This entry collects calculated values of the refractive index, longitudinal speed of sound and transverse speed of sound for 18 crystals of space group I-4m2 that contain oxygen. All calculations were carried out in VASP at the PBEsol level.

| crystal | long-wavelength refractive index | longitudinal speed of sound (km/s) | transverse speed of sound (km/s) |
|---|---|---|---|
| BaSrCu4O4 | 2.48 | 4.367 | 2.05 |
| NbVBi2O8 | 2.35 | 5.117 | 2.31 |
| ZrHfO4 | 2.08 | 6.136 | 2.57 |
| Li2ScInO4 | 2.08 | 6.397 | 3.65 |
| Hf2SiSnO8 | 2.08 | 6.411 | 3.05 |
| LaYP2O8 | 1.84 | 6.572 | 3.23 |
| ThHfSi2O8 | 1.97 | 6.624 | 3.37 |
| LuYP2O8 | 1.84 | 6.703 | 3.55 |
| LaNbSiGeO8 | 2.17 | 6.821 | 3.19 |
| Hf2SiGeO8 | 2.03 | 7.013 | 3.71 |
| ZrGeO4 | 2.10 | 7.068 | 3.28 |
| Y2VPO8 | 1.96 | 7.100 | 3.62 |
| SiGeSn2O8 | 2.05 | 7.255 | 3.74 |
| ZrSiGeSnO8 | 2.07 | 7.613 | 4.01 |
| ScTaSiGeO8 | 2.14 | 7.754 | 4.09 |
| NbAlO4 | 2.23 | 7.845 | 3.88 |
| YScP2O8 | 1.90 | 7.870 | 4.22 |
| TiSi2SnO8 | 2.19 | 8.583 | 4.51 |

The transverse speed of sound does not appear to follow the refractive index in any systematic way for the crystals listed here. The 4 crystals that contain phosphorus have a mean refractive index of 1.89, against 2.14 for the remaining entries. The refractive index hardly distinguishes LaNbSiGeO8 (2.17) from TiSi2SnO8 (2.19), whereas the transverse speed of sound does, being 3.19 km/s for the former and 4.51 km/s for the latter.